Gap between filled and empty levels and maximum atomic spin moment for a set of silicon vacancies

Here we look at 6 silicon vacancies. Their gap between filled and empty levels and maximum atomic spin moment were calculated in GPAW with PBE+D3(BJ), and the table below shows the results. The structures entering these calculations come from an earlier relaxation with PBEsol.

| crystal | crystal structure | defect | gap between filled and empty levels (eV) | max. spin moment of an atom (μB) |
|---|---|---|---|---|
| Si3N4 | I-43d | Si vacancy, cell of 27 atoms | 0.000 | 0.23 |
| Si3GeO8 | C2 | Si vacancy (site 1 of 2), cell of 23 atoms | 0.823 | 0.56 |
| SnSiO4 | Cmmm | Si vacancy, +0.8% biaxial strain in the (001) plane, cell of 23 atoms | 0.000 | 0.36 |
| ZnSiO3 | R32 | Si vacancy, cell of 39 atoms | 0.000 | 0.16 |
| SiO2 | P4_12_12 | Si vacancy, cell of 23 atoms | 0.938 | 0.57 |
| Ge2SiN4 | P2_1/m | Si vacancy, cell of 27 atoms | 0.000 | 0.35 |

As for the maximum atomic spin moment, the two ends of the range are marked by the Si vacancy in SiO2 with 0.57 μB and by the Si vacancy in ZnSiO3 with 0.16 μB. If you plot the gap between filled and empty levels against the maximum atomic spin moment, most points follow a rising trend, so a larger maximum atomic spin moment usually means a larger gap between filled and empty levels.